Calculated mean nearest-neighbour distances for crystals of three elements

The rows hold 14 crystals of three elements. Their mean nearest-neighbour distances are calculated values, obtained with vdW-DF-C09 in SIESTA. The mean atomic masses need no calculation. The formulas fix them.

| crystal | structure | mean atomic mass (u) | mean nearest-neighbour distance (Å) |
|---|---|---|---|
| Sr2TeS | P4/mmm | 83.7 | 3.159 |
| Sn4PbSe5 | I4/mmm | 107.7 | 3.004 |
| Pt2IrTe6 | C2/m | 149.8 | 2.691 |
| In2SbP | P3m1 | 95.6 | 2.643 |
| MoTeSe | Pm | 100.8 | 2.615 |
| LiGaGe | half-Heusler | 49.8 | 2.603 |
| YAl2Si2 | P-3m1 | 39.8 | 2.595 |
| GeSnS2 | Pmn2_1 | 63.9 | 2.581 |
| GePb3C2 | Imm2 | 119.7 | 2.406 |
| CuSi2P3 | Imm2 | 35.4 | 2.245 |
| SrZrO3 | I4/mcm | 45.4 | 2.192 |
| Hf2GeO6 | C222 | 58.4 | 1.836 |
| Cu2PdH2 | I4/mmm | 47.1 | 1.796 |
| ZrSiO4 | I4_1/amd | 30.6 | 1.721 |

The mean nearest-neighbour distance ranges from 1.721 Å for ZrSiO4 to 3.159 Å for Sr2TeS. Where the mean atomic mass is higher, the mean nearest-neighbour distance is mostly larger too. Compare GePb3C2 with Sr2TeS. The mean atomic mass is 119.7 u for GePb3C2 and 83.7 u for Sr2TeS. The mean nearest-neighbour distance is 2.406 Å and 3.159 Å. So GePb3C2 has the higher mean atomic mass and yet the smaller mean nearest-neighbour distance.